Calculated effective electron mass and band gap of crystals that contain copper

The following table gathers 7 crystals that contain copper, together with their effective electron mass and band gap as calculated at the PBEsol+U level in SIESTA 5.4.2. Before these calculations, all structures were relaxed with a different method, PBEsol. Keep in mind that the mean atomic mass needs no calculation at all: the formula alone determines it.

```
crystal    structure  mean atomic mass (u)  electron mass (mₑ)  band gap (eV)
CuCrO2          C2/m                    37                0.84           1.93
NaLiCu2O2       Immm                    32                0.71           1.75
ScAlCu2O4       C2/m                    33                0.60           2.24
YIn2Cu3O6       C2/m                    50                0.54           1.15
ScInCu2O4       C2/m                    44                0.47           1.30
AlInCu2O4      P-3m1                    42                0.46           0.89
ScGaCu2O4       C2/m                    38                0.46           1.55
```

A useful series is ScAlCu2O4 0.60 mₑ, ScGaCu2O4 0.46 mₑ, ScInCu2O4 0.47 mₑ. Only one element changes, moving down a group, but the effective electron mass neither rises nor falls all the way. If you plot the band gap against the effective electron mass, most points follow a rising trend, so a larger effective electron mass usually means a larger band gap. Contrary to this tendency, YIn2Cu3O6 has a larger effective electron mass than ScGaCu2O4 (0.54 mₑ against 0.46 mₑ), while its band gap is smaller (1.15 eV against 1.55 eV). Grouping the crystals gives the following means for the effective electron mass: 0.49 mₑ for the 3 that contain indium, and 0.65 mₑ for the remainder.